The table below lists the lattice parameter a and density of 9 crystals of space group R3m that contain phosphorus, calculated with PBE+D3(BJ) in CP2K. No calculation is needed for the mean atomic mass, which is fixed by the formula of each crystal. Calculations of this kind do not show whether all of these crystals can actually be made, and some of them exist only on paper.

| crystal | a (Å) | mean atomic mass (u) | density (g/cm³) |
|---|---|---|---|
| InBPN | 3.371 | 43 | 5.1 |
| Ga2PN | 3.532 | 46 | 4.8 |
| Ga3SbP4 | 3.858 | 57 | 4.2 |
| MgSiAsP | 3.901 | 40 | 3.0 |
| Ga2AsP | 3.941 | 61 | 4.7 |
| Ga2SbP | 4.105 | 73 | 4.9 |
| LuAgPF | 4.130 | 83 | 8.3 |
| In7As2P5 | 4.224 | 79 | 4.9 |
| Hg2PF | 4.270 | 113 | 7.8 |

Where a crystal has a higher mean atomic mass than another, its lattice parameter a is in most cases larger as well. Exceptions exist, such as Ga2PN compared with MgSiAsP. The mean atomic mass of Ga2PN (46 u) is higher than that of MgSiAsP (40 u), but its lattice parameter a (3.532 Å) is smaller than 3.901 Å. In terms of lattice parameter a, Hg2PF comes out on top with 4.270 Å, and InBPN at the bottom with 3.371 Å.